Band gap, volume per atom and formation energy across crystals of 5 elements

Below are band gap, volume per atom and formation energy of 9 crystals of 5 elements. All values come from PBEsol calculations in VASP.

| crystal | band gap (eV) | volume per atom (Å³) | formation energy (eV/atom) |
|---|---|---|---|
| NbW4MoSi8Ge4 (Amm2) | 0.00 | 14.0 | -0.349 |
| ZrHfCo2Ni2Si4 (C222) | 0.00 | 13.2 | -0.844 |
| ZrHf5AlGaN2 (Cm) | 0.00 | 16.3 | -1.110 |
| Al2B4Sb2AsP3 (Cm) | 0.30 | 17.0 | 0.024 |
| KCdHCO3 (P-6m2) | 1.27 | 13.3 | -1.245 |
| BaNaTiNbO6 (F-43m) | 1.65 | 12.4 | -2.919 |
| LaTiAlGeO6 (F-43m) | 2.55 | 11.0 | -2.790 |
| Ca2SiGeSn2O10 (C2) | 2.99 | 12.6 | -2.405 |
| NaLiAl2Si4O12 (C2) | 5.44 | 10.0 | -2.867 |

Crystals with a larger volume per atom mostly have a smaller band gap. One exception is Al2B4Sb2AsP3 compared with NbW4MoSi8Ge4: its volume per atom is larger (17.0 Å³ against 14.0 Å³), but its band gap is larger (0.30 eV against 0.00 eV). Averaged over the 5 crystals that contain oxygen, the band gap is 2.78 eV. For the rest it is 0.07 eV.